## Results for crystals that contain manganese: density of states near the Fermi level, degree of spin polarisation near the Fermi level and net spin moment per atom

Computed values of the density of states near the Fermi level, degree of spin polarisation near the Fermi level and net spin moment per atom are given for 10 crystals that contain manganese. We used RPBE within SIESTA. Structural relaxation preceded these calculations and used PBEsol. The calculations do not produce the mean atomic mass. We obtain it from the formula of each crystal.

```
crystal,DOS within 0.2 eV of the Fermi level (states/eV per atom),degree of spin polarisation (%),net moment per atom (μB),mean atomic mass (u)
MnCr3Se4 (P2/m),0.76,19.08,0.09,65.9
MnIr3 (P6_3/mmc),0.95,58.48,0.45,157.9
MnZn3 (P6_3/mmc),0.40,19.18,0.77,62.8
MnNi2Sn (Heusler),0.60,25.46,1.02,72.8
Mn2AlCu (Pmmm),0.75,42.95,1.41,50.1
Mn2Fe3 (Fmmm),1.19,54.57,1.64,55.5
MnFe3Pd2Pt2 (Pmmm),0.95,52.07,1.70,103.2
MnFe3Ni2Pt2 (Pmmm),0.86,45.84,1.75,91.3
MnFe3Co2Pt2 (Pmmm),0.86,35.77,1.95,91.3
Mn2FeNi3 (Pmmm),0.77,38.67,1.95,57.0
```

Among these crystals, the degree of spin polarisation near the Fermi level is highest for MnIr3 (58.48 %). It is lowest for MnCr3Se4 (19.08 %). In most cases, the crystals with a higher density of states near the Fermi level also have a higher degree of spin polarisation near the Fermi level.

The trend does not hold for MnCr3Se4 and MnNi2Sn. MnCr3Se4 has a density of states near the Fermi level of 0.76 states/eV per atom, which is higher than the 0.60 states/eV per atom of MnNi2Sn. Its degree of spin polarisation near the Fermi level of 19.08 % is still lower than the 25.46 % of MnNi2Sn. We separate the 5 crystals that contain iron from the rest. Their mean degree of spin polarisation near the Fermi level is 45.38 %, against 33.03 % for the others.